### Table of electron affinity, band gap and ionisation energy for films that contain bromine

Listed in this table are 6 films that contain bromine, together with their electron affinity, band gap and ionisation energy. All values were calculated with WC using SIESTA. These calculations start from structures that had been relaxed with PBEsol.

| crystal | crystal structure | film | electron affinity (eV) | band gap (eV) | ionisation energy (eV) |
|---|---|---|---|---|---|
| CsSrBr3(001) | Pnma | 4.0 Å | 1.4 | 4.31 | 5.70 |
| Mg3Br4F2(100) | I4/mmm | 11.6 Å | 3.5 | 3.59 | 7.12 |
| Na3LiAgBr2Cl3(100) | Imm2 | 7.9 Å | 2.7 | 2.56 | 5.30 |
| CdSbS2Br(010) | C2/m | 7.8 Å | 4.2 | 1.84 | 6.08 |
| GaAgAsBr(010) | Cc | 8.3 Å | 3.7 | 1.27 | 4.96 |
| SiGe2Br(001) | – | 10 Å, H-capped, Br at the surface | 4.4 | 0.67 | 5.11 |

The band gap generally decreases as the electron affinity increases. Where the electron affinity is larger, the band gap is for the most part smaller. An exception is found in Mg3Br4F2(100) and Na3LiAgBr2Cl3(100). The electron affinity of Mg3Br4F2(100) is larger (3.5 eV against 2.7 eV), but its band gap, at 3.59 eV, is larger than that of Na3LiAgBr2Cl3(100), at 2.56 eV. At the upper end of the range in band gap stands CsSrBr3(001), with 4.31 eV. At the lower end stands SiGe2Br(001), with 0.67 eV.